# Mean nearest-neighbour distance and band gap for a set of crystals of space group Amm2

Calculated values of the mean nearest-neighbour distance and band gap follow for 7 crystals of space group Amm2. The method is optB88-vdW, and the program is SIESTA. Mean atomic masses are obtained from the formulas, independently of any calculation.

```
crystal    mean nearest-neighbour distance (Å)  band gap (eV)  mean atomic mass (u)
KNbO3                                    2.098            1.8                 36.00
Al4As3P                                  2.452            1.5                 45.46
Ga4As3P                                  2.457            0.2                 66.83
TaWMoP3                                  2.496            0.0                 92.28
Zr3TiS8                                  2.515            0.5                 48.17
Ni2Pd4Sn3                                2.644            0.0                 99.91
In4As3P                                  2.647            0.0                 89.38
```

Along Al4As3P 1.5 eV, Ga4As3P 0.2 eV, In4As3P 0.0 eV, the band gap drops at each step as one element is replaced by the next in its group. Crystals with a higher mean atomic mass mostly have a smaller band gap.